**The density of states near the Fermi level and maximum zone-centre phonon frequency without LO shift of crystals that contain cobalt from calculation**

Using VASP and PBEsol, we determined the density of states near the Fermi level and maximum zone-centre phonon frequency without LO shift of 10 crystals that contain cobalt. The table summarizes these results.

| crystal | structure | DOS within 0.2 eV of the Fermi level (states/eV per atom) | max. phonon at Γ, no LO shift (cm⁻¹) |
|---|---|---|---|
| Al2CoCu | Cmme | 0.1 | 524 |
| Al3Co2Ir | P4/mmm | 0.4 | 421 |
| CoNiB2 | Pmn2_1 | 0.5 | 777 |
| AlGaCo2 | P4/mmm | 0.5 | 367 |
| MnCoRuSi | F-43m | 0.5 | 309 |
| NbCo2Ir | P4/mmm | 0.8 | 241 |
| TaNbCo6 | P4/mmm | 1.0 | 269 |
| CoWSi | half-Heusler | 1.4 | 337 |
| V2Co | antifluorite | 1.8 | 247 |
| Mn2Co | Fmmm | 1.9 | 276 |

The highest density of states near the Fermi level in the table was found for Mn2Co, at 1.9 states/eV per atom, and the lowest for Al2CoCu, at 0.1 states/eV per atom. Crystals with a higher density of states near the Fermi level mostly showed a lower maximum zone-centre phonon frequency without LO shift.

The tendency did not hold for Mn2Co compared with NbCo2Ir: with a higher density of states near the Fermi level (1.9 states/eV per atom against 0.8 states/eV per atom), Mn2Co had a higher maximum zone-centre phonon frequency without LO shift, 276 cm⁻¹ against 241 cm⁻¹. For the 3 crystals that contain aluminium, the mean density of states near the Fermi level came to 0.3 states/eV per atom. For the remaining crystals it came to 1.1 states/eV per atom.